Computed formation energy, elastic constant C33 and shear modulus for crystals of space group R3m

Here are the calculated formation energy, elastic constant C33 and shear modulus of 9 crystals of space group R3m. Method: PET-OMAD-S, run in UPET 0.3.1. Some of these crystals exist only on paper. The calculations do not show whether they can all be made.

```
crystal        formation energy (eV/atom)  C33 (GPa)  shear modulus (GPa)
AlGaB2N4                           -0.845        657                  135
ZnAlPS                             -0.708        151                   40
GaIn3As3P                          -0.194        112                   27
MgSnSeS                            -0.864         97                   31
Ga2In3Sb3As2                       -0.081         94                   22
Ga4In3Sb7                          -0.085         86                   22
AlInBiAs                           -0.065         84                   21
Cd4Hg4Te3Se4S                      -0.310         71                   12
K2Ba3Sr2Ca                          0.107         16                    4
```

The elastic constant C33 is highest for AlGaB2N4, with 657 GPa, and lowest for K2Ba3Sr2Ca, with 16 GPa. Crystals with a higher shear modulus mostly have a higher elastic constant C33 as well. Not all crystals follow this. MgSnSeS has a higher shear modulus than GaIn3As3P, 31 GPa against 27 GPa. Its elastic constant C33, 97 GPa, is still lower than the 112 GPa of GaIn3As3P. Of the crystals, 3 contain aluminium. Their mean elastic constant C33 is 297 GPa, against 79 GPa for the others.